## Results for films that contain sulfur: minimum direct gap and ionisation energy

The 8 films that contain sulfur in the following table were each treated with r2SCAN in the unnamed code, and the table shows the calculated minimum direct gap and ionisation energy. The crystal structures had been relaxed with PBE before these calculations were carried out.

| crystal | crystal structure | film | minimum direct gap (eV) | ionisation energy (eV) |
|---|---|---|---|---|
| Sn4PbTe2S3(11-20) | R3m | 8.6 Å | 1.181 | 4.696 |
| Li3PSe2S2(100) | P-42_1m | 9.2 Å | 2.423 | 6.226 |
| CuAsS(100) | Pnma | 17.1 Å | 0.287 | 4.456 |
| PdSeS(100) | Pca2_1 | 5.8 Å | 1.101 | 5.608 |
| CdS(10-10) | wurtzite | 14.5 Å | 1.743 | 6.213 |
| TaAgS3(110) | Cmcm | 13.2 Å | 0.562 | 5.783 |
| ZnS(10-10) | P6_3mc | 13.3 Å | 2.297 | 6.071 |
| CdHgS2(11-20) | P3m1 | 4.2 Å | 2.153 | 6.152 |

Crystals with a larger minimum direct gap tend to have a higher ionisation energy as well, although the trend is not perfect. Sn4PbTe2S3(11-20) and TaAgS3(110) go against this tendency. The minimum direct gap is larger for Sn4PbTe2S3(11-20) (1.181 eV) than for TaAgS3(110) (0.562 eV), whereas the ionisation energy of Sn4PbTe2S3(11-20), 4.696 eV, is lower than that of TaAgS3(110), 5.783 eV. The minimum direct gap ranges from 0.287 eV for CuAsS(100) to 2.423 eV for Li3PSe2S2(100).